## Crystals of space group P6_3/mmc: band gap, maximum zone-centre phonon frequency without LO shift, minimum optical phonon frequency and volume per atom

The table lists band gap, maximum zone-centre phonon frequency without LO shift, minimum optical phonon frequency and volume per atom for 7 crystals of space group P6_3/mmc, calculated with optB88-vdW in SIESTA 5.4.2.

```
crystal	band gap (eV)	max. phonon at Γ, no LO shift (cm⁻¹)	min. optical phonon at Γ (cm⁻¹)	volume per atom (Å³)
Na3Bi	0.00	182.9	36	30.999
HfSe2	0.00	225.6	24	25.650
Sn	0.00	184.1	19	37.246
TaSi	0.00	452.3	65	21.002
Na3Sb	0.52	199.6	47	29.389
Si	0.61	502.3	105	20.997
WTe2	0.83	227.2	22	26.482
```

The maximum zone-centre phonon frequency without LO shift ranges from 182.9 cm⁻¹ for Na3Bi to 502.3 cm⁻¹ for Si. On the whole, volume per atom and maximum zone-centre phonon frequency without LO shift move in opposite directions here: where the volume per atom is larger, the maximum zone-centre phonon frequency without LO shift is mostly lower. The tendency does not hold for Sn and Na3Bi. Although the volume per atom of Sn is larger (37.246 Å³ compared with 30.999 Å³), its maximum zone-centre phonon frequency without LO shift of 184.1 cm⁻¹ is higher than the 182.9 cm⁻¹ of Na3Bi.